**Mean nearest-neighbour distance and density for a set of crystals of three elements**

This table gives calculated values of mean nearest-neighbour distance and density for 12 crystals of three elements. The calculations were done with r2SCAN in VASP. The mean atomic mass is included for comparison. It follows from the formula rather than from the calculations.

```
crystal   structure  mean atomic mass (u)  mean nearest-neighbour distance (Å)  density (g/cm³)
Ti3AlCu2       Pmmn                  49.6                                2.604              5.5
Ni3PdGe4         Pm                  71.6                                2.365              8.5
YTeCl        P6_3mc                  84.0                                2.883              4.3
LaYO3         P-3m1                  55.2                                2.355              6.1
BePt2Ge     Heusler                 118.0                                2.605             14.4
Al2SiO5        Pnnm                  20.3                                1.701              3.2
In2BiSe4     P4/nnc                 107.8                                2.665              5.7
TlAuPd2      P4/mmm                 153.5                                2.839             14.6
YRu3Si2      P6/mmm                  74.7                                2.540              7.8
Nb2Pd3S8       Pbam                  58.6                                2.361              4.7
NdRh3C        Pm-3m                  93.0                                2.277             10.4
TlAgTe         Pnma                 146.6                                2.997              8.5
```

- In most cases, a crystal whose mean atomic mass is higher also has a higher density.
- Compared with LaYO3, YTeCl has the higher mean atomic mass (84.0 u against 55.2 u), yet its density of 4.3 g/cm³ is lower than the 6.1 g/cm³ of LaYO3.
- Although the atoms in YTeCl are heavier than those in LaYO3, YTeCl is less dense. This is because each atom has more room, 32.74 Å³ compared with 14.94 Å³, and density is mean atomic mass divided by volume per atom.
- The density ranges from 3.2 g/cm³ for Al2SiO5 up to 14.6 g/cm³ for TlAuPd2.